Below are 7 crystals that contain arsenic with their basal-plane Drude plasma energy, basal-plane product of resistivity and mean free path and volume per atom. Every value comes from a PBEsol calculation in the unnamed plane-wave code.

```
crystal,basal-plane Drude plasma energy (eV),basal-plane product of resistivity and mean free path (×10⁻¹⁶ Ω m²),volume per atom (Å³)
NbSiAs (P4/nmm),2.1,44.4,15.851
ZrAs (R3m),1.9,43.5,19.861
LiGaAs (P6_3/mmc),4.8,19.1,16.851
BaPd2As2 (I4/mmm),4.3,17.1,20.590
Mo2SbAs (P-6m2),4.5,13.2,17.427
SrPtAs (P6_3/mmc),5.7,10.5,23.150
SrRhAs (P6_3/mmc),5.9,8.1,22.505
```

- The basal-plane Drude plasma energy ranges from 1.9 eV for ZrAs to 5.9 eV for SrRhAs.
- Crystals with a higher basal-plane Drude plasma energy mostly have a smaller basal-plane product of resistivity and mean free path.
- NbSiAs and ZrAs go against the tendency. With 2.1 eV against 1.9 eV, the basal-plane Drude plasma energy of NbSiAs is higher, while its basal-plane product of resistivity and mean free path, 44.4 ×10⁻¹⁶ Ω m², is larger than that of ZrAs, 43.5 ×10⁻¹⁶ Ω m².